The table lists the ionisation energy and band gap of 19 films that contain aluminium, calculated with HSE06 in VASP. The geometries were taken from earlier relaxations with PBEsol.

| crystal | crystal structure | film | ionisation energy (eV) | band gap (eV) |
|---|---|---|---|---|
| AlP(11-20) | wurtzite | 9.7 Å | 6.3 | 2.6 |
| AlIn2Sb2P(010) | Imm2 | 4.4 Å | 4.9 | 1.3 |
| AlIn2SbAs2(11-20) | P3m1 | 4.3 Å | 5.6 | 2.2 |
| Al3As2P(100) | I-4m2 | 7.9 Å | 5.9 | 1.9 |
| AlGaO3(11-20) | R3c | 9.8 Å | 8.2 | 3.9 |
| Sc2AlGaN4(110) | P4/mmm | 10.8 Å | 4.4 | 1.5 |
| AlAgS2(110) | I-42d | 4.0 Å | 7.0 | 3.8 |
| Zn7Al7Sb2P5S7(11-20) | – | 13 Å, Sb at the surface | 6.0 | 2.3 |
| AlIn2As3(100) | Imm2 | 8.4 Å | 5.5 | 1.8 |
| AlGa2Sb3(100) | Imm2 | 8.7 Å | 5.0 | 1.3 |
| SrCaAl4Si4(11-20) | – | 8 Å, Sr at the surface | 3.6 | 0.7 |
| AlGa2As3(11-20) | P3m1 | 4.0 Å | 5.8 | 2.4 |
| YSc2AlN4(010) | Cm | 6.3 Å | 4.2 | 2.5 |
| BaAl2Te4(100) | I422 | 4.2 Å | 5.8 | 2.9 |
| AlGa2SbAs2(010) | Imm2 | 8.3 Å | 5.2 | 1.4 |
| Al2GaAs3(100) | Imm2 | 6.0 Å | 5.7 | 0.8 |
| Al2O3(0001) | R-3c | 8.7 Å | 7.9 | 6.4 |
| Al5Sb3As2(100) | I-4m2 | 8.5 Å | 5.3 | 1.3 |
| Al4AsP3(11-20) | R3m | 9.8 Å | 6.1 | 1.6 |

The largest band gap in the table is that of Al2O3(0001), 6.4 eV, and the smallest is that of SrCaAl4Si4(11-20), 0.7 eV. There is a tendency for the ionisation energy to be higher in crystals whose band gap is larger. YSc2AlN4(010) has a larger band gap than Al2GaAs3(100) (2.5 eV against 0.8 eV), but its ionisation energy is lower (4.2 eV against 5.7 eV).